Listed below are 11 films with (11-20) faces that contain phosphorus together with their mean nearest-neighbour distance, band gap and ionisation energy, as calculated with PBE in CP2K 2026.2.

| crystal | crystal structure | film | mean nearest-neighbour distance (Å) | band gap (eV) | ionisation energy (eV) |
|---|---|---|---|---|---|
| Al2AsP(11-20) | R3m | 5.9 Å | 2.3864 | 0.36 | 5.5 |
| Ga2AsP(11-20) | R3m | 5.9 Å | 2.4026 | 0.45 | 5.2 |
| In2PN(11-20) | P3m1 | 5.8 Å | 2.2490 | 0.54 | 5.2 |
| Cd2PCl(11-20) | – | 9 Å, P at the surface | 2.5245 | 0.81 | 5.3 |
| GaInAsP(11-20) | P3m1 | 6.1 Å | 2.4672 | 0.87 | 5.2 |
| Pb2PF(11-20) | R-3m | 4.2 Å | 2.4800 | 1.14 | 4.1 |
| AlGaSbP(11-20) | P3m1 | 8.2 Å | 2.4410 | 1.17 | 5.1 |
| Al2GaAs2P(11-20) | P3m1 | 7.9 Å | 2.4134 | 1.25 | 5.3 |
| Li4PCl(11-20) | R-3m | 10.5 Å | 2.4042 | 1.29 | 4.1 |
| Al2PN(11-20) | P3m1 | 5.2 Å | 1.9726 | 1.43 | 5.5 |
| AlBPN(11-20) | P3m1 | 11.1 Å | 1.7335 | 1.56 | 5.1 |

Knowing the mean nearest-neighbour distance of a crystal here tells us little about its band gap, since the two do not appear to be related in any clear way. It is instructive to look at Al2AsP(11-20) and Li4PCl(11-20). Their mean nearest-neighbour distance hardly differs (2.3864 Å, 2.4042 Å), but the band gap of Al2AsP(11-20) is 0.36 eV and that of Li4PCl(11-20) is 1.29 eV. In this set, no crystal exceeds Cd2PCl(11-20) in mean nearest-neighbour distance (2.5245 Å), and none falls below AlBPN(11-20) (1.7335 Å).